**Formation energy and shear modulus: crystals of space group Cm**

This table holds calculated formation energy and shear modulus for 13 crystals of space group Cm. The method is PET-MAD-S 1.6, and the program is UPET 0.3.1.

| crystal | formation energy (eV/atom) | shear modulus (GPa) |
|---|---|---|
| Sc2AlGaS6 | −1.5411 | 25.15 |
| Ta2Nb2N5 | −1.2792 | 131.00 |
| Ba2MgInSiGe | −0.5259 | 28.63 |
| TaNbSbAs | −0.3827 | 79.15 |
| Al5Ga3As4P4 | −0.3576 | 42.08 |
| Cu3I2Br | −0.3408 | 13.93 |
| Al2GaSb2As | −0.3372 | 31.98 |
| Al2In4Sb3As3 | −0.3142 | 24.85 |
| ZrHfSi2C4 | −0.1928 | 60.15 |
| Ge2SnTe2S | −0.1540 | 17.97 |
| In3SbAsN | −0.0334 | 25.83 |
| Ge3Sn2 | 0.0356 | 28.12 |
| AlBSbAs | 0.0737 | 48.40 |

The formation energy ranges from −1.5411 eV/atom for Sc2AlGaS6 up to 0.0737 eV/atom for AlBSbAs. The shear modulus and the formation energy vary here without any clear connection. Averaged over the 3 crystals that contain gallium, the formation energy is −0.7453 eV/atom. Over the remaining ones it is −0.3114 eV/atom. Sc2AlGaS6 and Al2In4Sb3As3 have nearly the same shear modulus, 25.15 GPa and 24.85 GPa, but clearly different formation energies: −1.5411 eV/atom against −0.3142 eV/atom.

A calculation of this kind does not settle whether each crystal can be made. Several may exist only on paper.